### Crystals of space group Cm that contain nitrogen compared by formation energy, mean nearest-neighbour distance and minimum direct gap

Values of formation energy, mean nearest-neighbour distance and minimum direct gap were computed with PBEsol in Quantum ESPRESSO for 20 crystals of space group Cm that contain nitrogen. They are listed below. The column of mean atomic mass is derived from the formula of each crystal rather than calculated.

\begin{tabular}{lrrrr}
\hline
crystal & formation energy (eV/atom) & mean nearest-neighbour distance (Å) & minimum direct gap (eV) & mean atomic mass (u) \\
\hline
Y3Sc2GaN6 & -1.58 & 2.2327 & 0.822 & 42.5 \\
MgHfAl4N6 & -1.43 & 1.9133 & 3.794 & 32.9 \\
Sc3AlBN5 & -1.42 & 1.8695 & 1.124 & 24.3 \\
Sc2AlInN4 & -1.26 & 2.1533 & 1.538 & 36.0 \\
Sc4InBN6 & -1.23 & 1.9597 & 1.553 & 32.5 \\
Al3B5N8 & -1.09 & 1.6371 & 3.132 & 15.4 \\
GaPN2O & -0.94 & 1.6534 & 3.846 & 28.9 \\
B6PN5 & -0.88 & 1.5965 & 1.932 & 13.8 \\
Al2Ga3BN6 & -0.88 & 1.7964 & 2.981 & 29.8 \\
AlGaB2N4 & -0.87 & 1.6658 & 3.909 & 21.8 \\
Ga3AlN4 & -0.83 & 1.9203 & 2.376 & 36.5 \\
AlGa2B3N6 & -0.75 & 1.6450 & 3.677 & 23.6 \\
ScAlGa2In2N6 & -0.71 & 1.9739 & 1.450 & 43.8 \\
B6AsN5 & -0.67 & 1.6053 & 0.969 & 17.5 \\
Al5GaP4N2 & -0.60 & 2.0951 & 0.214 & 29.7 \\
AlGa2P2N & -0.47 & 2.0776 & 0.414 & 40.4 \\
Ga3InN4 & -0.42 & 1.9675 & 0.988 & 47.5 \\
YGaIn4N6 & -0.37 & 2.0707 & 0.681 & 58.5 \\
GaIn4BN6 & -0.23 & 1.8618 & 0.598 & 52.0 \\
CdGe2SnN4 & 0.08 & 1.9279 & 0.661 & 54.1 \\
\hline
\end{tabular}

There is a tendency for the mean atomic mass to be higher in crystals whose mean nearest-neighbour distance is larger. The trend is broken by Al5GaP4N2 and GaIn4BN6. With 2.0951 Å, Al5GaP4N2 has a larger mean nearest-neighbour distance than GaIn4BN6 with 1.8618 Å, but the mean atomic mass of Al5GaP4N2 (29.7 u) is lower than that of GaIn4BN6 (52.0 u). For Sc3AlBN5 and GaIn4BN6, the mean nearest-neighbour distance is nearly the same (1.8695 Å, 1.8618 Å), whereas the mean atomic mass is 24.3 u for Sc3AlBN5 and 52.0 u for GaIn4BN6. These results do not indicate whether every listed crystal can be made. Some of the crystals exist only on paper.